Results for crystals that contain indium: elastic constant C13, elastic constant C12 and Poisson's ratio

The table that follows gives calculated values of elastic constant C13, elastic constant C12 and Poisson's ratio for 11 crystals that contain indium. All calculations were run in SevenNet with SevenNet-l3i5.

\begin{tabular}{lrrrr}
\hline
crystal & structure & C13 (GPa) & C12 (GPa) & Poisson's ratio \\
\hline
HfIn2CdO6 & P-6m2 & 75.85 & 186.2 & 0.4305 \\
InAu2Pd & P3m1 & 100.27 & 79.9 & 0.4140 \\
InNi3Sn2 & P6/mmm & 75.69 & 94.8 & 0.3565 \\
ScInN2 & P3m1 & 93.37 & 121.7 & 0.3435 \\
Mg3AlInO6 & R3m & 85.69 & 104.2 & 0.3201 \\
Mg2InN & R-3m & 20.66 & 56.7 & 0.3128 \\
In2SbP & P3m1 & 27.59 & 30.9 & 0.3112 \\
LiInSe2 & P-4m2 & 23.00 & 13.5 & 0.3011 \\
AlGa4InSb6 & P3m1 & 19.05 & 23.1 & 0.2892 \\
GaInAs2 & P3m1 & 31.85 & 33.1 & 0.2886 \\
LiInO & P4/mmm & 25.66 & 20.9 & 0.2475 \\
\hline
\end{tabular}

A higher elastic constant C12 generally goes along with a higher Poisson's ratio in this table. The tendency is not without exceptions. Thus ScInN2 has a higher elastic constant C12 than InAu2Pd (121.7 GPa against 79.9 GPa), yet its Poisson's ratio is lower: 0.3435 compared with 0.4140. Within this set, HfIn2CdO6 shows the highest Poisson's ratio and LiInO the lowest.

These results do not settle whether every crystal in the list can be made, and some of them have been described only on paper.